We calculated the minimum direct gaps of 7 crystals of space group Pmn2_1 with WC. The calculations were run in GPAW 26.7.0, and the results are collected in the table below. Before these calculations, the structures had been relaxed with another method, PBEsol. The mean atomic mass is not a result of the calculations. It follows directly from the chemical formula.

```
crystal,minimum direct gap (eV),mean atomic mass (u)
TiGeO4,1.6,31
ZnCu2SiS4,1.3,44
InAlN2,1.0,42
GeSnO4,1.0,43
Ga3As2P,0.8,65
ZnCu2GeS4,0.5,49
GePbO4,0.3,57
```

The largest minimum direct gap in the table belongs to TiGeO4 (1.6 eV). The smallest minimum direct gap belongs to GePbO4 (0.3 eV). Broadly, the minimum direct gap moves against the mean atomic mass: a higher mean atomic mass mostly goes with a smaller minimum direct gap. One exception is ZnCu2SiS4. Its mean atomic mass is higher than that of InAlN2 (44 u against 42 u), yet its minimum direct gap is larger (1.3 eV against 1.0 eV).